### Crystals that contain titanium: calculated elastic constant C44 and bulk modulus

For 10 crystals that contain titanium, we calculated the elastic constant C44 and bulk modulus with PET-OMat-S, using UPET 0.3.1, and the results are collected in the table below.

```
crystal	structure	C44 (GPa)	bulk modulus (GPa)
Ti2VPt	Heusler	49.0	154.67
TiNbO4	I4_1md	88.9	197.86
Ti4NbN5	I4/m	126.9	276.53
TiCoPd3Si10	R3m	40.0	124.35
Ti3Co4Rh	R-3m	51.7	180.78
BaTiFe2O6	R3	37.1	135.47
Ti2NiCu	P4/nmm	80.4	136.69
TiZnNi2	Heusler	89.2	157.53
ScTi3N4	Pm-3m	153.7	249.34
ZrTiNb2N4	R3m	163.8	259.91
```

The values of the bulk modulus span from 124.35 GPa, found for TiCoPd3Si10, to 276.53 GPa, found for Ti4NbN5. Crystals with a higher bulk modulus tend to have a higher elastic constant C44 as well. Compare Ti2VPt with Ti2NiCu. The bulk modulus is higher for Ti2VPt (154.67 GPa against 136.69 GPa), but the elastic constant C44 of Ti2VPt is lower (49.0 GPa against 80.4 GPa). The mean bulk modulus is 261.93 GPa among the 3 crystals that contain nitrogen and 155.34 GPa among the rest.

The calculations do not establish that every crystal listed here can be made, and a few of them exist only on paper.